Below are the product of resistivity and mean free path, Drude plasma energy and lattice parameter a of 6 crystals of the CdI2 type, as calculated using LDA in SIESTA 5.4.2.

\begin{tabular}{lrrr}
\hline
crystal & resistivity × mean free path (×10⁻¹⁶ Ω m²) & Drude plasma energy (eV) & a (Å) \\
\hline
Al2Cu & 9.774 & 7.7 & 2.7986 \\
PdTe2 & 12.280 & 5.9 & 4.0263 \\
PtSe2 & 26.138 & 3.1 & 3.7506 \\
TiTe2 & 21.992 & 3.3 & 3.6827 \\
TiSe2 & 30.041 & 2.9 & 3.4769 \\
CuPt2 & 5.422 & 7.7 & 2.6918 \\
\hline
\end{tabular}

The data suggest that the Drude plasma energy is generally lower for crystals with a larger product of resistivity and mean free path. At the top of the range for product of resistivity and mean free path is TiSe2, with 30.041 ×10⁻¹⁶ Ω m². At the bottom is CuPt2, with 5.422 ×10⁻¹⁶ Ω m².